**Results for crystals that contain lanthanum: density, volume per atom and formation energy**

Below are 9 crystals that contain lanthanum with their density, volume per atom and formation energy. The values come from calculations with MACE-MPA-0, run in MACE. The mean atomic mass is fixed by the formula. It is not an output of the calculations.

| crystal | density (g/cm³) | mean atomic mass (u) | volume per atom (Å³) | formation energy (eV/atom) |
|---|---|---|---|---|
| La3Pt3As4 (I-43d) | 9.4 | 130 | 23.0 | -1.105 |
| LaLuO3 (P-3m1) | 8.3 | 72 | 14.6 | -3.608 |
| LaRu2P2 (I4/mmm) | 7.6 | 81 | 17.6 | -1.059 |
| LaCeO3 (P3m1) | 6.8 | 65 | 15.9 | -3.509 |
| LaLuZr2O7 (Imma) | 6.6 | 55 | 13.9 | -3.601 |
| LaZnNiSi (Cmmm) | 6.3 | 73 | 19.1 | -0.612 |
| LaTiNO2 (I2_12_12_1) | 6.2 | 47 | 12.5 | -2.830 |
| KLaTi2O6 (P4/mmm) | 5.0 | 37 | 12.2 | -3.201 |
| Na2La2SeO3 (Imm2) | 4.2 | 56 | 22.2 | -2.452 |

Crystals with a larger volume per atom mostly have a higher mean atomic mass too. Not every pair fits. For Na2La2SeO3 the volume per atom is 22.2 Å³, for LaLuO3 it is 14.6 Å³, so Na2La2SeO3 has the larger volume per atom. Its mean atomic mass, 56 u, is still lower than that of LaLuO3, 72 u. Of these crystals, 6 contain oxygen. Their mean volume per atom is 15.2 Å³, against 19.9 Å³ for the others. The volume per atom is largest for La3Pt3As4 (23.0 Å³) and smallest for KLaTi2O6 (12.2 Å³). These calculations do not tell whether each crystal can be made. Some of them exist only on paper.